**Table of volume per atom, band gap and density, crystals of space group C2/m**

8 crystals of space group C2/m are listed below with their volume per atom, band gap and density. All values were calculated with r2SCAN+D3(BJ) in the unnamed code.

```
crystal	volume per atom (Å³)	band gap (eV)	density (g/cm³)
Bi2IBr	38.452	0.8	6.745
Bi2TeSe2	31.089	0.6	7.515
LiAsBr4	26.420	2.2	4.205
P2Te3	25.845	0.0	5.715
CaAu2Sn2	23.961	0.0	9.306
As2S3	21.707	1.0	3.764
Sn2O3	15.784	1.6	6.005
CuIr	13.479	0.0	15.755
```

In this set, the volume per atom is no guide to the band gap.